Listed here are 12 crystals that contain manganese together with their maximum atomic spin moments, which were computed with LDA using GPAW. Before these calculations, all structures were relaxed with r2SCAN. The column of mean atomic masses is taken from the formulas and does not come from the calculations.

| crystal | structure | max. spin moment of an atom (μB) | mean atomic mass (u) |
|---|---|---|---|
| Mn4In5Ni | P4/mmm | 3.169 | 85.25 |
| MnPd | P4/mmm | 3.604 | 80.68 |
| MnCdSe2 | Cm | 4.103 | 81.32 |
| KNaMnCl6 | P312 | 2.760 | 36.64 |
| Mn4Ga5Ni | P4/mmm | 2.436 | 62.71 |
| MnPt | P4/mmm | 3.429 | 125.01 |
| MnNi6Sn | Fm-3m | 3.073 | 65.73 |
| MnBeSe2 | P-4m2 | 4.132 | 55.47 |
| Mn3AlC | Pm-3m | 1.563 | 40.76 |
| Mn3Pb | P4mm | 3.290 | 93.00 |
| Mn2AlB2 | Cmmm | 0.117 | 31.70 |
| Mn2C | I4/mcm | 0.252 | 40.63 |

The maximum atomic spin moment ranges from 0.117 μB for Mn2AlB2 up to 4.132 μB for MnBeSe2. The mean atomic mass and the maximum atomic spin moment tend to rise together: where the mean atomic mass is higher, the maximum atomic spin moment is mostly larger too. The tendency does not hold for every pair. Mn4In5Ni has the higher mean atomic mass (85.25 u against 55.47 u for MnBeSe2), yet its maximum atomic spin moment of 3.169 μB is smaller than that of MnBeSe2, at 4.132 μB.